**Data brief on crystals that contain lanthanum: maximum zone-centre phonon frequency without LO shift, bulk modulus and longitudinal speed of sound**

I ran SevenNet-l3i5 calculations in SevenNet on 13 crystals that contain lanthanum, and the table below collects their maximum zone-centre phonon frequency without LO shift, bulk modulus and longitudinal speed of sound.

| crystal | structure | max. phonon at Γ, no LO shift (cm⁻¹) | bulk modulus (GPa) | longitudinal speed of sound (km/s) |
|---|---|---|---|---|
| KLaTi2O6 | Fm-3m | 808.4 | 171.4 | 7.710 |
| La2YAl3O9 | P-3m1 | 762.4 | 197.7 | 7.349 |
| LaScTiAlO6 | R3 | 658.8 | 160.4 | 6.985 |
| KLaNb2O6 | P4/mmm | 628.9 | 167.0 | 6.754 |
| La2ScAlO6 | R-3 | 695.8 | 166.6 | 6.662 |
| LaScO3 | R32 | 558.8 | 128.8 | 6.094 |
| CaLaRu2O6 | Fm-3m | 665.7 | 166.5 | 5.982 |
| Li3La2YO6 | C2/m | 842.2 | 87.3 | 5.537 |
| LaFeS3 | cubic perovskite | 273.1 | 105.6 | 5.225 |
| LaAlPbO4 | I4mm | 603.9 | 139.2 | 5.094 |
| LaAlNiSb | Pmn2_1 | 331.8 | 65.4 | 3.985 |
| La3ScO | Pm-3m | 256.9 | 61.6 | 3.811 |
| La4Te3N2 | Pnnm | 466.6 | 46.7 | 3.620 |

Of all entries, Li3La2YO6 shows the highest maximum zone-centre phonon frequency without LO shift, 842.2 cm⁻¹. At the other end is La3ScO, with 256.9 cm⁻¹. As a rule, the maximum zone-centre phonon frequency without LO shift is higher where the longitudinal speed of sound is higher, with some exceptions. Compare LaScTiAlO6 with Li3La2YO6: LaScTiAlO6 has the higher longitudinal speed of sound (6.985 km/s versus 5.537 km/s), but a maximum zone-centre phonon frequency without LO shift (658.8 cm⁻¹) that is lower than that of Li3La2YO6 (842.2 cm⁻¹). For the 10 entries that contain oxygen, the mean maximum zone-centre phonon frequency without LO shift comes to 648.2 cm⁻¹. For the others it is 357.2 cm⁻¹.